### Calculated volume per atom and density of states near the Fermi level for crystals of two elements

For 11 crystals of two elements, the volume per atom and density of states near the Fermi level were calculated with PBEsol, using SIESTA 5.4.2. The results are collected in the table that follows.

| crystal | structure | volume per atom (Å³) | DOS within 0.2 eV of the Fermi level (states/eV per atom) |
|---|---|---|---|
| ReB2 | P6_3/mmc | 9.0 | 0.209 |
| TiCo3 | Cu3Au type | 11.2 | 1.294 |
| AlCu | CsCl type | 12.9 | 0.312 |
| ScCu2 | I4/mmm | 14.4 | 0.378 |
| Al3W2 | I4/mmm | 15.3 | 0.486 |
| Pd3Sn | Fm-3m | 15.8 | 0.419 |
| Al5In | C2/m | 17.7 | 0.413 |
| PtGe2 | Pnnm | 17.7 | 0.354 |
| ScAs | NiAs type | 20.6 | 0.184 |
| LuAu | CsCl type | 20.7 | 0.464 |
| SrCa | CsCl type | 44.2 | 1.277 |

Among these crystals, SrCa has the largest volume per atom, at 44.2 Å³, and ReB2 the smallest, at 9.0 Å³. Within this set, density of states near the Fermi level and volume per atom vary without an evident link. A close match in density of states near the Fermi level does not guarantee a close match in volume per atom. TiCo3 and SrCa lie at 1.294 states/eV per atom and 1.277 states/eV per atom in the one, yet at 11.2 Å³ and 44.2 Å³ in the other.